The following data cover 9 crystals of space group Pmm2. Their maximum atomic spin moment and formation energy were calculated with LDA, using VASP.

```
crystal      max. spin moment of an atom (μB)  formation energy (eV/atom)
CsTiTeSe                                0.837                      -0.740
Fe3Co4Ni4Pt                             2.623                      -0.040
Hf2TiNbO8                               0.340                      -3.525
Mn2CrGaN                                0.995                      -0.479
CsTiSeO                                 0.402                      -1.692
KTiSeS                                  0.713                      -1.077
Hf3VO8                                  0.978                      -3.566
MnFe2Ni5Pt4                             3.089                      -0.118
Fe3Co4Pd4Pt                             2.852                       0.026
```

At 0.026 eV/atom, the formation energy of Fe3Co4Pd4Pt is the highest in the table. The formation energy of Hf3VO8, at -3.566 eV/atom, is the lowest. On the whole, a larger maximum atomic spin moment goes with a higher formation energy.

One departure from the tendency involves Hf3VO8 and CsTiSeO. Although Hf3VO8 has the larger maximum atomic spin moment of the two, at 0.978 μB against 0.402 μB, its formation energy of -3.566 eV/atom is lower than the -1.692 eV/atom of CsTiSeO. Averaged over the 3 crystals that contain oxygen, the formation energy is -2.928 eV/atom. For the others the mean is -0.405 eV/atom. A nearly identical maximum atomic spin moment need not mean a similar formation energy, as Mn2CrGaN (0.995 μB, -0.479 eV/atom) and Hf3VO8 (0.978 μB, -3.566 eV/atom) show.

Calculations of this kind do not show whether all of these crystals can be made, and some of them exist only on paper.